The following table gives the calculated mean nearest-neighbour distance and formation energy for each of 14 crystals that contain vanadium. All values were obtained with PBE in VASP.

| crystal | structure | mean nearest-neighbour distance (Å) | formation energy (eV/atom) |
|---|---|---|---|
| GdVO4 | I4_1/amd | 1.8306 | −3.04 |
| HfTiV2O8 | Pm | 1.8436 | −2.80 |
| Cs2KScV2O8 | P3m1 | 2.0362 | −2.57 |
| NbVO4 | P-42_1m | 1.9831 | −2.54 |
| VAlO4 | I-4m2 | 1.8823 | −2.52 |
| VO2 | P2_1/c | 1.9360 | −2.27 |
| Ca2VRhO6 | P4/mmm | 2.0524 | −2.14 |
| VS | NiAs type | 2.3866 | −0.89 |
| VMo3P4 | Pmm2 | 2.4291 | −0.72 |
| Zr3VB4 | Pm | 2.1319 | −0.66 |
| Ta4VC5 | R-3m | 2.2013 | −0.60 |
| TaVC2 | P2/m | 2.1185 | −0.54 |
| V6Cu2CO | P4/mmm | 2.1217 | −0.40 |
| VMnZnAl9 | P-6m2 | 2.6366 | −0.03 |

In most cases, the crystals whose mean nearest-neighbour distance is larger are also those whose formation energy is higher. The tendency does not hold in every case. Compare VS and TaVC2: the former has the larger mean nearest-neighbour distance (2.3866 Å against 2.1185 Å), but its formation energy is lower (−0.89 eV/atom against −0.54 eV/atom). For the 8 crystals that contain oxygen, the mean formation energy amounts to −2.29 eV/atom, compared with −0.57 eV/atom for the remainder of the table. The highest formation energy in the table belongs to VMnZnAl9 (−0.03 eV/atom), the lowest to GdVO4 (−3.04 eV/atom).